What follows is a table of mean nearest-neighbour distance and density for 13 crystals of space group P4/mmm that contain selenium, computed with LDA in SIESTA 5.4.2. Mean atomic masses are taken from the formulas rather than calculated.

```
crystal	mean nearest-neighbour distance (Å)	density (g/cm³)	mean atomic mass (u)
Pb2TeSe	3.13	8.427	155
In2TeSe	3.14	7.237	109
AgSbSe2	2.79	7.095	97
Ga2TeSe	2.98	6.551	87
NaBiSe2	2.86	6.447	97
BaSn2PbSe6	2.83	6.092	106
GeSnSe2	2.89	6.016	87
SrSn2PbSe6	2.82	5.832	101
CaSn2PbSe6	2.82	5.585	96
WMoSe6	2.44	5.365	94
Al2TeSe	2.96	5.219	65
MoSeO6	1.88	4.198	34
Ca2SeO	2.69	3.742	44
```

By and large, the mean nearest-neighbour distance is larger for crystals whose density is higher. AgSbSe2 goes against this: its density is higher than that of Al2TeSe (7.095 g/cm³ against 5.219 g/cm³), yet its mean nearest-neighbour distance is smaller, 2.79 Å against 2.96 Å. Calculations like these do not show whether all of these crystals can actually be made, and some exist only on paper.